**Films that contain lead: band gap and electron affinity**

Each row gives band gap and electron affinity for one of 8 films that contain lead. The values come from TPSS calculations in VASP 6.6.1. Structures were taken from an earlier relaxation with PBEsol.

```
crystal         crystal structure                     film  band gap (eV)  electron affinity (eV)
BaSnPbO4(001)                   –  13 Å, Pb at the surface           2.43                   2.670
CaPbTe2(11-20)               R-3m                    9.0 Å           1.54                   3.132
PbTe(001)               rock salt                    9.7 Å           0.89                   3.568
Pb3SeS2(10-10)              P-3m1                    7.3 Å           1.07                   4.003
BaSn2PbS4(010)                  –  12 Å, Pb at the surface           1.88                   3.015
PbS(001)                rock salt                   14.8 Å           0.78                   3.437
SnPbSeS(11-20)                R3m                    8.4 Å           1.01                   3.420
Pb2SeS(11-20)                P3m1                   10.4 Å           0.49                   3.922
```

The largest electron affinity is found for Pb3SeS2(10-10), with 4.003 eV. The smallest is found for BaSnPbO4(001), with 2.670 eV. A larger band gap tends to go with a smaller electron affinity. This is a tendency, not a strict rule. An exception: Pb3SeS2(10-10) has a larger band gap than PbS(001) (1.07 eV against 0.78 eV), yet its electron affinity of 4.003 eV is larger than the 3.437 eV of PbS(001).